The table below lists the ionisation energy, electron affinity and band gap of 12 films with (100) faces. All values were calculated with PBE in GPAW. Before these calculations, the crystal structures had been relaxed with a different method, r2SCAN.

```
crystal        crystal structure    film  ionisation energy (eV)  electron affinity (eV)  band gap (eV)
RbO(100)                    Immm  12.5 Å                     1.9                   1.038           0.91
HfO2(100)               P4_2/nmc   8.8 Å                     5.2                   1.950           3.23
ZnCd2Te3(100)               Imm2   4.5 Å                     5.3                   3.013           2.30
Pb2SeS(100)               P4/nmm   8.6 Å                     4.5                   3.375           1.14
AlInP2(100)               Pmn2_1   4.0 Å                     5.6                   3.510           2.13
SrBiIO2(100)                Cmcm   5.9 Å                     6.1                   3.569           2.51
ZrHfO4(100)                 Cmmm  13.7 Å                     7.4                   3.652           3.71
ScTaO4(100)                I-4m2   7.8 Å                     7.1                   3.706           3.38
AlGa2N3(100)                Imm2   7.9 Å                     5.6                   3.742           1.82
Al2GaAs3(100)               Imm2  12.1 Å                     5.1                   4.009           1.06
HfSnO4(100)                 C2/m  10.5 Å                     5.8                   4.086           1.74
SiGeO4(100)                 P2_1  13.0 Å                     6.5                   5.146           1.38
```

There is a tendency here: a higher ionisation energy usually goes along with a larger band gap. The trend is not followed by SiGeO4(100) and HfO2(100). The ionisation energy of SiGeO4(100) is higher (6.5 eV, against 5.2 eV for HfO2(100)), while the band gap of SiGeO4(100), at 1.38 eV, is smaller than the 3.23 eV of HfO2(100). Likewise, HfSnO4(100) has a higher ionisation energy than ZnCd2Te3(100) (5.8 eV and 5.3 eV), and still its band gap (1.74 eV) is smaller than that of ZnCd2Te3(100) (2.30 eV).